## Crystals that contain phosphorus: computed densities of states near the Fermi level

For 12 crystals that contain phosphorus, densities of states near the Fermi level were calculated with PBEsol+SOC in GPAW 26.7.0. The table sums up what came out. Structural relaxation was done separately and earlier, with r2SCAN. Keep in mind that the mean atomic mass is taken from the formula rather than calculated.

```json
[
  {"crystal": "ScBP2", "structure": "P-3m1", "DOS within 0.2 eV of the Fermi level (states/eV per atom)": 0.27, "mean atomic mass (u)": 29.43},
  {"crystal": "Ga4PN3", "structure": "P3m1", "DOS within 0.2 eV of the Fermi level (states/eV per atom)": 0.05, "mean atomic mass (u)": 43.99},
  {"crystal": "ScP2S4I", "structure": "P4/mmm", "DOS within 0.2 eV of the Fermi level (states/eV per atom)": 0.29, "mean atomic mass (u)": 45.26},
  {"crystal": "InBP2", "structure": "P-3m1", "DOS within 0.2 eV of the Fermi level (states/eV per atom)": 0.36, "mean atomic mass (u)": 46.89},
  {"crystal": "Ca2LaPC", "structure": "P4mm", "DOS within 0.2 eV of the Fermi level (states/eV per atom)": 0.09, "mean atomic mass (u)": 52.41},
  {"crystal": "NbP", "structure": "WC type", "DOS within 0.2 eV of the Fermi level (states/eV per atom)": 0.31, "mean atomic mass (u)": 61.94},
  {"crystal": "AlGa2Sb2P", "structure": "P3m1", "DOS within 0.2 eV of the Fermi level (states/eV per atom)": 0.04, "mean atomic mass (u)": 73.49},
  {"crystal": "WP2", "structure": "C2/m", "DOS within 0.2 eV of the Fermi level (states/eV per atom)": 0.28, "mean atomic mass (u)": 81.93},
  {"crystal": "TaVWP3", "structure": "Cm", "DOS within 0.2 eV of the Fermi level (states/eV per atom)": 0.42, "mean atomic mass (u)": 84.78},
  {"crystal": "TaNbWP3", "structure": "Cm", "DOS within 0.2 eV of the Fermi level (states/eV per atom)": 0.36, "mean atomic mass (u)": 91.77},
  {"crystal": "TaWMoP3", "structure": "Cm", "DOS within 0.2 eV of the Fermi level (states/eV per atom)": 0.50, "mean atomic mass (u)": 92.28},
  {"crystal": "TaReWP3", "structure": "Cm", "DOS within 0.2 eV of the Fermi level (states/eV per atom)": 0.42, "mean atomic mass (u)": 107.32}
]
```

Of all the crystals listed, TaWMoP3 has the highest density of states near the Fermi level (0.50 states/eV per atom) and AlGa2Sb2P the lowest (0.04 states/eV per atom). Sorting by mean atomic mass mostly sorts by density of states near the Fermi level as well: crystals with a higher mean atomic mass generally show a higher density of states near the Fermi level. AlGa2Sb2P goes against this: its mean atomic mass is higher than that of ScP2S4I (73.49 u against 45.26 u), yet its density of states near the Fermi level is lower (0.04 states/eV per atom against 0.29 states/eV per atom). WP2 and InBP2 do not follow the trend either. The mean atomic mass of WP2 is higher (81.93 u versus 46.89 u), while its density of states near the Fermi level is lower (0.28 states/eV per atom versus 0.36 states/eV per atom for InBP2). Averaged over the 4 crystals that contain tantalum, the density of states near the Fermi level is 0.42 states/eV per atom. The others average 0.21 states/eV per atom.